### Work function, maximum atomic spin moment and density of states near the Fermi level computed for films with (001) faces

For 8 films with (001) faces I have put together the work function, maximum atomic spin moment and density of states near the Fermi level below. None of these numbers are measured. They come from rev-vdW-DF2 calculations run in VASP 6.6.1. The crystal structures themselves had been relaxed beforehand with a different method, PBEsol.

| crystal | crystal structure | film | work function (eV) | max. spin moment of an atom (μB) | DOS within 0.2 eV of the Fermi level (states/eV per atom) |
|---|---|---|---|---|---|
| MnAs(001) | Pnma | 6.0 Å | 5.036 | 2.8 | 0.803 |
| Co3Ni2Pt(001) | – | 10 Å, Co at the surface | 4.975 | 1.9 | 1.338 |
| CrB(001) | Cmcm | 7.2 Å | 4.999 | 1.2 | 0.854 |
| FeB(001) | Pnma | 9.9 Å | 5.023 | 2.0 | 0.705 |
| Co(001) | fcc | 12.1 Å | 4.955 | 1.8 | 1.184 |
| CoNi(001) | Fd-3m | 5.2 Å | 5.100 | 1.8 | 1.496 |
| MnB(001) | Pnma | 6.1 Å | 5.046 | 2.2 | 0.773 |
| Co2Cu(001) | P2/m | 18.2 Å | 5.151 | 1.7 | 1.120 |

I could not find any clear connection between the work function and the density of states near the Fermi level in these crystals. Of the crystals in the table, Co2Cu(001) has the largest work function (5.151 eV) and Co(001) the smallest work function (4.955 eV).